Calculated lattice parameter c, density and mean nearest-neighbour distance for 7 crystals of space group P422 that contain oxygen (PBE, VASP). Bear in mind that some of these crystals exist only on paper. Calculations like these do not show whether they can be made.

\begin{tabular}{lrrr}
\hline
crystal & c (Å) & density (g/cm³) & mean nearest-neighbour distance (Å) \\
\hline
HfTi2VO8 & 4.8408 & 6.252 & 1.926 \\
ZrHfSi2O8 & 4.5393 & 6.371 & 1.767 \\
ZrHfTi2O8 & 4.9043 & 6.399 & 1.931 \\
HfTi2GeO8 & 4.8717 & 6.484 & 1.933 \\
HfTi2MoO8 & 4.9000 & 6.699 & 1.945 \\
ZrHfGe2O8 & 4.7377 & 7.159 & 1.876 \\
ZrHfNb2O8 & 5.0842 & 7.231 & 2.015 \\
\hline
\end{tabular}

There is a general tendency here for a larger mean nearest-neighbour distance to go with a larger lattice parameter c. The trend fails for HfTi2GeO8 and ZrHfTi2O8. Although the mean nearest-neighbour distance of HfTi2GeO8 is larger (1.933 Å, against 1.931 Å), its lattice parameter c is smaller, at 4.8717 Å against 4.9043 Å. ZrHfNb2O8 has the largest lattice parameter c, at 5.0842 Å. ZrHfSi2O8 has the smallest, at 4.5393 Å.